Calculated density and mean nearest-neighbour distance for crystals that contain iridium

The density and mean nearest-neighbour distance of 8 crystals that contain iridium were calculated with PBEsol, using VASP, and are collected in the table.

<table>
<tr><th>crystal</th><th>structure</th><th>density (g/cm³)</th><th>mean nearest-neighbour distance (Å)</th></tr>
<tr><td>Al6Cu4IrRu</td><td>P2/m</td><td>7.0</td><td>2.50</td></tr>
<tr><td>Al4Ni2CuIr</td><td>Pmm2</td><td>8.0</td><td>2.49</td></tr>
<tr><td>NbVIr2O8</td><td>Imm2</td><td>8.5</td><td>1.92</td></tr>
<tr><td>NbCoNiIr</td><td>Pmmm</td><td>13.1</td><td>2.60</td></tr>
<tr><td>Ir3Si2</td><td>P-3m1</td><td>15.0</td><td>2.41</td></tr>
<tr><td>IrRu3</td><td>Imm2</td><td>15.2</td><td>2.64</td></tr>
<tr><td>IrRu</td><td>P-3m1</td><td>17.8</td><td>2.63</td></tr>
<tr><td>HfTaIr6</td><td>P4/mmm</td><td>21.1</td><td>2.74</td></tr>
</table>

The data show a tendency for the mean nearest-neighbour distance to be larger in crystals whose density is higher. NbVIr2O8 and Al6Cu4IrRu depart from this tendency. NbVIr2O8 has the higher density (8.5 g/cm³ against 7.0 g/cm³), yet its mean nearest-neighbour distance (1.92 Å) is smaller than that of Al6Cu4IrRu (2.50 Å). The mean nearest-neighbour distance ranges from 1.92 Å for NbVIr2O8 to 2.74 Å for HfTaIr6.

Not all of these crystals are necessarily accessible. Calculations of this kind do not decide the question, and some crystals exist only on paper.